The table lists the mean nearest-neighbour distance and density of 13 crystals that contain hafnium, calculated with RPBE in VASP. Unlike the other columns, the mean atomic mass is fixed by the formula.

<table>
<tr><th>crystal</th><th>structure</th><th>mean nearest-neighbour distance (Å)</th><th>density (g/cm³)</th><th>mean atomic mass (u)</th></tr>
<tr><td>HfWTe8</td><td>P422</td><td>2.8871</td><td>7.21</td><td>138.31</td></tr>
<tr><td>Hf3Ti3Al2Au</td><td>Amm2</td><td>2.8028</td><td>8.82</td><td>103.33</td></tr>
<tr><td>Hf3Ti3Al2Pt</td><td>Amm2</td><td>2.7734</td><td>8.92</td><td>103.12</td></tr>
<tr><td>Hf3Ti3Al2Ni</td><td>Amm2</td><td>2.7079</td><td>7.90</td><td>87.97</td></tr>
<tr><td>HfC</td><td>rock salt</td><td>2.3361</td><td>12.41</td><td>95.25</td></tr>
<tr><td>BaSrHf2O6</td><td>Pmm2</td><td>2.2646</td><td>7.59</td><td>67.79</td></tr>
<tr><td>BaSrHf2O6</td><td>P4/mmm</td><td>2.2644</td><td>7.60</td><td>67.79</td></tr>
<tr><td>HfW3Mo2N6</td><td>P-3m1</td><td>2.2073</td><td>13.16</td><td>83.83</td></tr>
<tr><td>HfTiC2</td><td>P4/nmm</td><td>2.1900</td><td>8.91</td><td>62.59</td></tr>
<tr><td>HfO2</td><td>Pca2_1</td><td>2.0757</td><td>10.11</td><td>70.16</td></tr>
<tr><td>HfB2</td><td>P6/mmm</td><td>2.0594</td><td>10.96</td><td>66.70</td></tr>
<tr><td>HfWO4</td><td>Cmmm</td><td>2.0569</td><td>9.52</td><td>71.05</td></tr>
<tr><td>HfSiO4</td><td>P-3m1</td><td>1.7561</td><td>3.25</td><td>45.10</td></tr>
</table>

In most pairs of crystals, the one with the larger mean nearest-neighbour distance also has the higher mean atomic mass. HfTiC2 goes against this: its mean nearest-neighbour distance is larger than that of HfWO4 (2.1900 Å against 2.0569 Å), yet its mean atomic mass is lower (62.59 u against 71.05 u). HfWTe8 has the largest mean nearest-neighbour distance in the table, 2.8871 Å, and HfSiO4 the smallest, 1.7561 Å.